The table below lists the c-axis thermal expansion coefficient at 300 K, shear modulus, bulk modulus and longitudinal speed of sound of 10 crystals that contain gallium, as calculated with PET-OMAD-S in UPET.

| crystal | structure | c-axis thermal expansion coefficient at 300 K (×10⁻⁶/K) | shear modulus (GPa) | bulk modulus (GPa) | longitudinal speed of sound (km/s) |
|---|---|---|---|---|---|
| BaGaGeH | P3m1 | 43 | 31 | 45.49 | 3.903 |
| BaGaSiH | P3m1 | 33 | 36 | 49.28 | 4.455 |
| SrGaSiH | P3m1 | 40 | 39 | 52.15 | 4.915 |
| GaInAs2 | R3m | 10 | 29 | 57.36 | 4.199 |
| Al2GaAs2P | P3m1 | 3 | 38 | 70.91 | 5.636 |
| AlGa3P4 | P3m1 | 4 | 43 | 78.24 | 6.067 |
| TaGa3 | I4/mmm | 18 | 57 | 132.49 | 4.454 |
| GaAuO2 | P6_3/mmc | 5 | 61 | 166.64 | 4.890 |
| Al2GaN3 | P3m1 | 4 | 109 | 190.10 | 8.889 |
| GaInN2 | R-3m | 6 | 89 | 194.77 | 6.255 |

The table showed a tendency for the longitudinal speed of sound to be lower in crystals where the c-axis thermal expansion coefficient at 300 K was larger. This tendency did not hold for SrGaSiH and GaInAs2. Although SrGaSiH had the larger c-axis thermal expansion coefficient at 300 K (40 ×10⁻⁶/K against 10 ×10⁻⁶/K), its longitudinal speed of sound of 4.915 km/s was higher than the 4.199 km/s of GaInAs2. A mean c-axis thermal expansion coefficient at 300 K of 39 ×10⁻⁶/K was found for the 3 crystals that contain hydrogen, against 7 ×10⁻⁶/K for the rest.